## Calculated substitution energy and change in volume per atom of zinc-doped crystals

The following table gives calculated values of substitution energy and change in volume per atom for 10 zinc-doped crystals. All values were obtained with PET-MAD-S 1.6 in UPET.

```json
[
  {"crystal": "Hf2CuSb3", "crystal structure": "P-4m2", "defect": "Zn-doped, cell of 24 atoms", "substitution energy (eV)": -0.378, "change in volume (%)": 0.557},
  {"crystal": "PdPtSi2", "crystal structure": "Pmn2_1", "defect": "Zn-doped, cell of 32 atoms", "substitution energy (eV)": -0.278, "change in volume (%)": -0.015},
  {"crystal": "Al3Ga2", "crystal structure": "C2/m", "defect": "Zn-doped, cell of 40 atoms", "substitution energy (eV)": -0.105, "change in volume (%)": -0.298},
  {"crystal": "Mg2AlIn", "crystal structure": "P2/m", "defect": "Zn-doped, cell of 32 atoms", "substitution energy (eV)": -0.082, "change in volume (%)": -0.231},
  {"crystal": "Al6Re", "crystal structure": "Cmcm", "defect": "Zn-doped, cell of 28 atoms", "substitution energy (eV)": 0.212, "change in volume (%)": -0.248},
  {"crystal": "Hf2Al3Cu", "crystal structure": "R-3m", "defect": "Zn-doped, cell of 24 atoms", "substitution energy (eV)": 0.484, "change in volume (%)": -0.245},
  {"crystal": "La4InTe3", "crystal structure": "I4/mmm", "defect": "Zn-doped, cell of 32 atoms", "substitution energy (eV)": 0.640, "change in volume (%)": -0.912},
  {"crystal": "MgRuSn4", "crystal structure": "I4/mcm", "defect": "Zn-doped, cell of 24 atoms", "substitution energy (eV)": 0.709, "change in volume (%)": -0.758},
  {"crystal": "TiAl6Pt2", "crystal structure": "I4/mmm", "defect": "Zn-doped, cell of 36 atoms", "substitution energy (eV)": 0.851, "change in volume (%)": -0.180},
  {"crystal": "LaGa2PtIr", "crystal structure": "Cmme", "defect": "Zn-doped, cell of 30 atoms", "substitution energy (eV)": 0.864, "change in volume (%)": 0.082}
]
```

In these data, knowledge of the substitution energy gives little indication of the change in volume per atom. All defects are taken to be neutral. Their energies are given for atoms exchanged with the pure elements.